## Worked example: work function and mean nearest-neighbour distance of films with (100) faces

Here we look at 11 films with (100) faces. For each one, the work function and mean nearest-neighbour distance were calculated with PBE, using GPAW.

```json
[
  {"crystal": "CaBe2Ge2(100)", "crystal structure": "P4/nmm", "film": "10.1 Å", "work function (eV)": 4.07, "mean nearest-neighbour distance (Å)": 2.4755},
  {"crystal": "TiSi2(100)", "crystal structure": "Cmcm", "film": "8.9 Å", "work function (eV)": 4.49, "mean nearest-neighbour distance (Å)": 2.4855},
  {"crystal": "Al2Co3Ge(100)", "crystal structure": "–", "film": "8 Å, Ge at the surface", "work function (eV)": 4.46, "mean nearest-neighbour distance (Å)": 2.4398},
  {"crystal": "Ti2O3(100)", "crystal structure": "Pnma", "film": "7.9 Å", "work function (eV)": 4.36, "mean nearest-neighbour distance (Å)": 1.9626},
  {"crystal": "TiPdSi2(100)", "crystal structure": "Pmn2_1", "film": "3.9 Å", "work function (eV)": 4.46, "mean nearest-neighbour distance (Å)": 2.4874},
  {"crystal": "Al5Co2(100)", "crystal structure": "C2/m", "film": "4.2 Å", "work function (eV)": 4.41, "mean nearest-neighbour distance (Å)": 2.5755},
  {"crystal": "TaAsP(100)", "crystal structure": "C2/m", "film": "16.1 Å", "work function (eV)": 4.72, "mean nearest-neighbour distance (Å)": 2.5634},
  {"crystal": "Ga3SbS4(100)", "crystal structure": "I4/mmm", "film": "13.7 Å", "work function (eV)": 4.30, "mean nearest-neighbour distance (Å)": 2.6166},
  {"crystal": "RuW2Mo2(100)", "crystal structure": "–", "film": "13 Å, Ru at the surface", "work function (eV)": 4.58, "mean nearest-neighbour distance (Å)": 2.6142},
  {"crystal": "Sn(100)", "crystal structure": "I4/mmm", "film": "10.9 Å", "work function (eV)": 4.01, "mean nearest-neighbour distance (Å)": 3.2473},
  {"crystal": "Pd2SiGe(100)", "crystal structure": "Pmn2_1", "film": "3.5 Å", "work function (eV)": 4.71, "mean nearest-neighbour distance (Å)": 2.3577}
]
```

Sorting the table by mean nearest-neighbour distance does not put the work function into any recognisable order. Of the crystals in the table, TaAsP(100) has the largest work function, at 4.72 eV, and Sn(100) has the smallest, at 4.01 eV.